## Calculated values of maximum shift of a host atom, defect formation energy and outward shift of the neighbours for point defects in crystals that contain cadmium

Using UPET 0.3.1 with PET-OMat-S+D3(BJ), I obtained the maximum shift of a host atom, defect formation energy and outward shift of the neighbours of 8 point defects in crystals that contain cadmium, listed in the table below.

| crystal | crystal structure | defect | max. shift of a host atom (Å) | defect formation energy (eV) | mean outward shift of neighbours (Å) |
|---|---|---|---|---|---|
| MgCd4Te4S | Cm | Te vacancy (site 2 of 4), cell of 29 atoms | 0.9 | 2.6 | -0.3 |
| ZnCd3Se2S2 | P3m1 | Se vacancy (next to 4 Cd), cell of 31 atoms | 0.6 | 2.4 | -0.3 |
| MgZnCd2S4 | Pm | S vacancy (next to 1 Cd, 1 Mg and 2 Zn), −1.2% biaxial strain in the (001) plane, cell of 31 atoms | 1.0 | 3.3 | -0.2 |
| Zn3CdHgS5 | R3m | Zn vacancy (site 2 of 3), cell of 29 atoms | 0.1 | 3.8 | 0.0 |
| Ga2CdO4 | spinel | Cd vacancy, cell of 27 atoms | 0.1 | 5.5 | 0.0 |
| CdSnCl6 | – | Cl-on-Sn antisite, sheet, cell of 32 atoms | 0.3 | 7.2 | 0.1 |
| CsCdF3 | cubic perovskite | Cd vacancy, cell of 39 atoms | 0.2 | 6.8 | 0.2 |
| Mg2Zn3CdO6 | R3 | Mg vacancy (site 2 of 2), cell of 23 atoms | 0.2 | 8.7 | 0.2 |

Looking at the outward shifts of the neighbours and defect formation energies together, a larger outward shift of the neighbours is mostly accompanied by a higher defect formation energy. This does not hold for the Cd vacancy in CsCdF3 and the Cl-on-Sn antisite in CdSnCl6. Although the outward shift of the neighbours of the Cd vacancy in CsCdF3 is larger (0.2 Å compared with 0.1 Å), its defect formation energy of 6.8 eV is lower than the 7.2 eV of the Cl-on-Sn antisite in CdSnCl6. I find a mean defect formation energy of 3.0 eV for the 4 crystals that contain sulfur, and 7.0 eV for the rest. The lowest defect formation energy in this set is that of the Se vacancy in ZnCd3Se2S2 (2.4 eV), and the highest is that of the Mg vacancy in Mg2Zn3CdO6 (8.7 eV). All defects considered here are neutral. I give their energies for atoms exchanged with the pure elements.